Results for crystals that contain oxygen: effective electron mass and band gap

This step of the workflow collects the effective electron mass and band gap of 10 crystals that contain oxygen, each calculated with PW91 using SIESTA 5.4.2.

<table>
<tr><th>crystal</th><th>electron mass (mₑ)</th><th>band gap (eV)</th></tr>
<tr><td>GaInO3 (R3c)</td><td>0.15</td><td>1.244</td></tr>
<tr><td>AlGaIn2O6 (P-6m2)</td><td>0.21</td><td>1.451</td></tr>
<tr><td>YSbO4 (P2/c)</td><td>0.42</td><td>1.741</td></tr>
<tr><td>Ba2SrTi3O9 (Cmmm)</td><td>0.58</td><td>1.730</td></tr>
<tr><td>Sc2AlBiO6 (R32)</td><td>0.86</td><td>1.597</td></tr>
<tr><td>LuScTa2O8 (Cm)</td><td>0.98</td><td>3.563</td></tr>
<tr><td>Ti2Pb2SO5 (Amm2)</td><td>1.06</td><td>1.722</td></tr>
<tr><td>HfO2 (P2_1/c)</td><td>1.41</td><td>3.940</td></tr>
<tr><td>TaNbP2O10 (P4mm)</td><td>1.47</td><td>3.060</td></tr>
<tr><td>BaSrH3NO6 (P-6)</td><td>3.12</td><td>2.653</td></tr>
</table>

Looking at the band gap column, HfO2 comes out on top with 3.940 eV and GaInO3 at the bottom with 1.244 eV. Across most of the table, the crystals with a larger band gap are also the ones with a larger effective electron mass. This does not hold for YSbO4 and Sc2AlBiO6. Although YSbO4 has the larger band gap of the two (1.741 eV against 1.597 eV), its effective electron mass is smaller, at 0.42 mₑ against 0.86 mₑ.